**Table of distance to the site's neighbours and change in volume per atom for point defects in crystals that contain tin**

The table lists distance to the site's neighbours and change in volume per atom for 9 point defects in crystals that contain tin, calculated with optB88-vdW in CP2K.

| crystal | crystal structure | defect | mean distance to neighbours (Å) | change in volume (%) |
|---|---|---|---|---|
| GeSn | P3m1 | Bi-doped, cell of 24 atoms | 2.88 | 3.3 |
| GeSnO4 | Cmmm | Si-doped, cell of 24 atoms | 1.85 | −2.3 |
| Si11Sn | Cm | 4.55% Ga | 2.43 | 0.7 |
| SiSn | Pmma | 12.5% Sb | 2.79 | 4.8 |
| SiGe5Sn2 | P3m1 | 12.5% Sb | 2.73 | 0.7 |
| Ge3Sn | P6_3mc | 25% Al | 2.55 | −2.7 |
| SrSnP | P4/nmm | 25% Sb | 2.51 | 0.0 |
| PtSnS4 | P-3m1 | Sb-doped, +2% biaxial strain in the (0001) plane, cell of 24 atoms | 2.67 | 0.2 |
| PtSn2Se5S | P3m1 | I-doped, cell of 36 atoms | 2.81 | 2.3 |

Of all entries, Bi-doped GeSn has the largest distance to the site's neighbours (2.88 Å) and Si-doped GeSnO4 the smallest distance to the site's neighbours (1.85 Å). Crystals with a larger distance to the site's neighbours mostly have a larger change in volume per atom as well. Compare Ge3Sn with 25% Al with Si11Sn with 4.55% Ga. With 2.55 Å, Ge3Sn with 25% Al has a larger distance to the site's neighbours than Si11Sn with 4.55% Ga (2.43 Å), and still its change in volume per atom of −2.7 % is smaller than that of Si11Sn with 4.55% Ga, which is 0.7 %.